Table of volume per atom and Young's modulus: crystals of two elements

This table holds calculated volume per atom and Young's modulus for 10 crystals of two elements. The method is CHGNet 0.3.0, and the program is the chgnet package.

\begin{tabular}{lrr}
\hline
crystal & volume per atom (Å³) & Young's modulus (GPa) \\
\hline
GaN (wurtzite) & 11.674 & 176.31 \\
CoGe (CsCl type) & 12.220 & 72.38 \\
Ni3Sb (Cu3Au type) & 12.919 & 106.90 \\
In2O3 (R-3c) & 13.257 & 110.03 \\
MoSi2 (P6\_222) & 13.591 & 83.02 \\
MoO3 (P4/nmm) & 14.981 & 124.02 \\
ZnAg (CsCl type) & 16.145 & 12.90 \\
MgS (wurtzite) & 23.142 & 37.31 \\
LuIn3 (Cu3Au type) & 24.465 & 16.05 \\
GaSb (wurtzite) & 29.825 & 18.38 \\
\hline
\end{tabular}

A larger volume per atom tends to go with a lower Young's modulus. MoO3 and CoGe break the pattern. The volume per atom of MoO3 is larger (14.981 Å³ against 12.220 Å³), but its Young's modulus is higher (124.02 GPa against 72.38 GPa). The largest volume per atom belongs to GaSb (29.825 Å³), the smallest to GaN (11.674 Å³).